A table of transverse speed of sound, Poisson's ratio and bulk modulus for crystals of two elements

The table lists the transverse speed of sound, Poisson's ratio and bulk modulus of 20 crystals of two elements. All values were calculated with PBEsol in the unnamed plane-wave code.

| crystal | transverse speed of sound (km/s) | Poisson's ratio | bulk modulus (GPa) |
|---|---|---|---|
| AuSn (NiAs type) | 1.419 | 0.3808 | 90.4 |
| CaI2 (Pnnm) | 1.446 | 0.3014 | 18.7 |
| ZrAg (R-3m) | 1.615 | 0.3997 | 104.5 |
| MgTe (R3m) | 1.730 | 0.3584 | 36.2 |
| LaZn (CsCl type) | 2.003 | 0.2796 | 52.3 |
| YMg (P-6m2) | 2.104 | 0.3168 | 36.4 |
| Ta6V7 (R-3m) | 2.178 | 0.3753 | 210.5 |
| ZnSe (wurtzite) | 2.292 | 0.3103 | 64.8 |
| LuS (rock salt) | 2.344 | 0.3056 | 113.2 |
| Ta3Pt (Pm-3n) | 2.367 | 0.3165 | 242.5 |
| AlPt3 (Cu3Au type) | 2.482 | 0.3140 | 253.9 |
| LaSc7 (P-6m2) | 2.700 | 0.2673 | 50.1 |
| ReW3 (P2/m) | 2.785 | 0.3025 | 338.8 |
| W2C (CdI2 type) | 3.116 | 0.2879 | 335.0 |
| TaCo2 (cubic Laves) | 3.209 | 0.2808 | 271.5 |
| NbMo3 (P2/m) | 3.319 | 0.3116 | 255.9 |
| Si3Ge5 (P-43m) | 3.580 | 0.2134 | 77.7 |
| Cr2Ga (I4/mmm) | 3.648 | 0.2848 | 210.6 |
| Si7Sn (Pm) | 4.061 | 0.2498 | 83.4 |
| VO (Pm-3m) | 5.359 | 0.2566 | 283.7 |

As a rule, a higher transverse speed of sound comes with a lower Poisson's ratio here, with some exceptions. The tendency does not hold for NbMo3 and LaZn. With 3.319 km/s, NbMo3 has a higher transverse speed of sound than LaZn (2.003 km/s), while its Poisson's ratio, 0.3116, is higher than that of LaZn (0.2796). Another exception is Ta3Pt compared with CaI2. Its transverse speed of sound is higher, 2.367 km/s against 1.446 km/s. Its Poisson's ratio, at 0.3165, is nonetheless higher than that of CaI2, at 0.3014.